Crystals that contain carbon: calculated mean nearest-neighbour distance, density and formation energy

The table lists 13 crystals that contain carbon with their mean nearest-neighbour distance, density and formation energy, calculated with PBEsol in the unnamed plane-wave code. The mean atomic mass is not a result of the calculations. It follows from the formula.

| crystal | mean nearest-neighbour distance (Å) | mean atomic mass (u) | density (g/cm³) | formation energy (eV/atom) |
|---|---|---|---|---|
| Si3C (Cm) | 1.9808 | 24 | 3.05 | 0.34 |
| Si3Ge2C7 (Cm) | 1.7151 | 26 | 3.87 | 0.57 |
| Ti8Mo4CN3 (P-3m1) | 2.2617 | 51 | 6.63 | -0.81 |
| TiWSiC (Pmm2) | 2.2763 | 68 | 8.68 | -0.20 |
| Zr4CN3 (I4/mmm) | 2.2803 | 52 | 7.23 | -1.72 |
| ZrVSiC (P4/mmm) | 2.3361 | 46 | 5.54 | -0.18 |
| CsTi2PC (P4mm) | 2.3716 | 54 | 3.80 | -0.44 |
| Hf2Nb2CrC5 (R3m) | 2.1987 | 65 | 9.94 | -0.61 |
| ZrVWC2 (R3m) | 2.1221 | 70 | 9.70 | -0.43 |
| TiVWC (P6_3mc) | 2.2670 | 74 | 9.54 | -0.17 |
| CaC2 (I4/mmm) | 1.6862 | 21 | 2.30 | 0.06 |
| Hf3Ta3Al2C4 (P3m1) | 2.3227 | 98 | 11.68 | -0.74 |
| Ti4VC5 (R-3m) | 2.1205 | 30 | 5.21 | -0.85 |

The density and the mean atomic mass tend to rise together: a higher density usually means a higher mean atomic mass. The tendency does not hold for ZrVSiC and CsTi2PC. Although ZrVSiC has the higher density, 5.54 g/cm³ compared with 3.80 g/cm³, its mean atomic mass of 46 u is lower than the 54 u of CsTi2PC. Although the atoms of CsTi2PC are heavier, it is the less dense of the two. Its atoms take up more room: the volume per atom is 23.8 Å³, against 13.7 Å³ for ZrVSiC. Density is mean atomic mass over volume per atom, so the volume difference outweighs the mass difference. A mean density of 9.31 g/cm³ holds for the 3 crystals that contain tungsten, against 5.92 g/cm³ for the rest.